Zinc-doped crystals that contain silicon: substitution energy and distance to the site's neighbours

The table below lists substitution energy and distance to the site's neighbours for 15 zinc-doped crystals that contain silicon, calculated with PBEsol in VASP 6.6.1.

```
crystal	crystal structure	defect	substitution energy (eV)	mean distance to neighbours (Å)
Nb5Si3	I4/mcm	Zn-doped, cell of 32 atoms	1.7	2.79
WSiGe	I4mm	Zn-doped, cell of 27 atoms	0.3	2.68
TiPt6Si2	P-6	Zn-doped, cell of 27 atoms	0.4	2.66
W2Si3Ge	P2/m	Zn-doped, cell of 24 atoms	0.4	2.65
NiPtIr2Si4	Pm	Zn-doped, cell of 32 atoms	2.1	2.58
NbPt4MoSi6	Pm	Zn-doped, cell of 24 atoms	1.7	2.54
Co2NiSi6	P-3m1	Zn-doped, cell of 36 atoms	2.8	2.45
CoNiSi4	Pmmn	Zn-doped, cell of 24 atoms	3.6	2.45
LaAlSi	I4_1md	Zn-doped, cell of 30 atoms	0.9	2.44
NiPdSi	P-62m	Zn-doped, cell of 27 atoms	2.0	2.43
NiSi2	Immm	Zn-doped, +2% biaxial strain in the (110) plane, cell of 24 atoms	-0.1	2.42
CoSi2	I4/mmm	Zn-doped, +1% biaxial strain in the (001) plane, cell of 24 atoms	1.4	2.38
Co3NiSi8	Pm-3m	Zn-doped, cell of 24 atoms	1.2	2.38
NiCuSi	half-Heusler	Zn-doped, cell of 24 atoms	-0.3	2.33
SiC	wurtzite	Zn-doped, cell of 36 atoms	4.4	2.04
```

Knowing the substitution energy of a crystal here tells you little about its distance to the site's neighbours. Substitution energy ranges from -0.3 eV for Zn-doped NiCuSi to 4.4 eV for Zn-doped SiC. Only neutral defects are considered, and their energies take the pure elements as the source and sink of atoms.